## Table of maximum instantaneous d-shell moment and band gap for crystals that contain selenium

I used w2dynamics with PBEsol+DMFT to calculate the maximum instantaneous d-shell moment and band gap of 6 crystals that contain selenium, and the table lists the results. The geometry of each crystal comes from a prior relaxation with HSE06. The DMFT results are for the paramagnetic state at 600 K. Unlike the other columns, the mean atomic mass was not calculated but derived from the formula of each crystal. Calculations of this kind do not show whether all of these crystals can be made, and some of them exist only on paper.

| crystal | structure | mean atomic mass (u) | max. instantaneous moment of a d shell (μB) | band gap (eV) |
|---|---|---|---|---|
| Mn5HgSe2S4 | P3m1 | 63.46 | 4.84 | 1.1 |
| Li2TaNbSe6 | R3 | 76.16 | 1.68 | 0.9 |
| La2NiSe4 | I4/mmm | 93.20 | 1.08 | 0.0 |
| LiNbSe3 | R3c | 67.35 | 1.68 | 0.9 |
| RhSbSe | P2_13 | 101.21 | 1.15 | 0.9 |
| Rh3IrSb4Se4 | R3 | 108.66 | 1.15 | 0.8 |

As a tendency, the band gap and the maximum instantaneous d-shell moment rise together: the crystals whose band gap is larger are mostly those whose maximum instantaneous d-shell moment is larger. At 4.84 μB, the maximum instantaneous d-shell moment of Mn5HgSe2S4 is the largest in the set. The smallest maximum instantaneous d-shell moment belongs to La2NiSe4, with 1.08 μB.